## Ionisation energy and band gap for films with (11-20) faces

Below you will find 17 films with (11-20) faces. Their ionisation energy and band gap were computed with HSE06@PBE in GPAW 26.7.0. All structures used here were first relaxed with PBEsol.

| crystal | crystal structure | film | ionisation energy (eV) | band gap (eV) |
|---|---|---|---|---|
| BaZrS3(11-20) | P3m1 | 6.7 Å | 6.01 | 2.883 |
| MgZnO2(11-20) | R-3m | 4.5 Å | 5.67 | 1.944 |
| AlSb(11-20) | wurtzite | 8.7 Å | 5.34 | 1.798 |
| NaTlF2(11-20) | R-3m | 5.2 Å | 5.82 | 3.648 |
| Al2SbP(11-20) | P3m1 | 4.1 Å | 5.87 | 2.348 |
| Ca2NCl(11-20) | R-3m | 7.2 Å | 3.55 | 2.088 |
| Li2NbBiO6(11-20) | R-3 | 10.4 Å | 8.40 | 2.395 |
| InAlSb2(11-20) | P3m1 | 8.9 Å | 5.16 | 1.498 |
| CsLuS2(11-20) | P6_3/mmc | 3.9 Å | 5.77 | 4.032 |
| MgSe(11-20) | wurtzite | 10.5 Å | 6.88 | 3.737 |
| SiGe(11-20) | P3m1 | 3.9 Å, H-capped | 5.40 | 2.830 |
| Y2AlInN4(11-20) | P3m1 | 7.2 Å | 4.55 | 2.228 |
| Si5Ge(11-20) | P3m1 | 7.7 Å, H-capped | 5.08 | 1.846 |
| ZnCdSeS(11-20) | P3m1 | 6.0 Å | 6.55 | 2.995 |
| AlN(11-20) | wurtzite | 9.3 Å | 6.78 | 4.294 |
| MgSiN2(11-20) | P3m1 | 9.3 Å | 5.59 | 3.052 |
| K2Be2AsP(11-20) | P-6m2 | 3.8 Å | 3.86 | 2.216 |

The ionisation energy ranges from 3.55 eV for Ca2NCl(11-20) up to 8.40 eV for Li2NbBiO6(11-20). On the whole, a higher ionisation energy goes with a larger band gap in this table. Expect some exceptions. An example that breaks the pattern: Li2NbBiO6(11-20) (ionisation energy 8.40 eV, band gap 2.395 eV) and CsLuS2(11-20) (ionisation energy 5.77 eV, band gap 4.032 eV). Although the ionisation energy of Li2NbBiO6(11-20) is higher, its band gap is smaller. The ionisation energy of Al2SbP(11-20) (5.87 eV) is very close to that of CsLuS2(11-20) (5.77 eV). Their band gap, 2.348 eV and 4.032 eV, is clearly different.